Computed maximum atomic spin moment and work function of films that contain cobalt

Below you will find 8 films that contain cobalt with their maximum atomic spin moment and work function, all of them computed with PBE in GPAW. I should mention that the geometries were relaxed with PBEsol before these calculations were done.

```
crystal          crystal structure                     film  max. spin moment of an atom (μB)  work function (eV)
Co3Ni2Si10(110)                  –  10 Å, Ni at the surface                              0.26                4.72
MnAlGaCo(110)                    –   8 Å, Ga at the surface                              2.95                4.72
CoCuAg2(110)                  P4mm                    3.8 Å                              1.78                4.55
MnFe2Co(110)                P4/mmm                    3.9 Å                              2.85                4.55
Fe3Co5Mo2(110)                   –  10 Å, Mo at the surface                              2.64                4.54
Fe3Co(010)                    Cmmm                    5.9 Å                              2.60                4.00
CoCu(11-20)                      –   7 Å, Co at the surface                              1.80                3.88
FeCo(010)                     Imma                    4.0 Å                              2.72                3.55
```

In this table, the work function and the maximum atomic spin moment are not related in any clear way.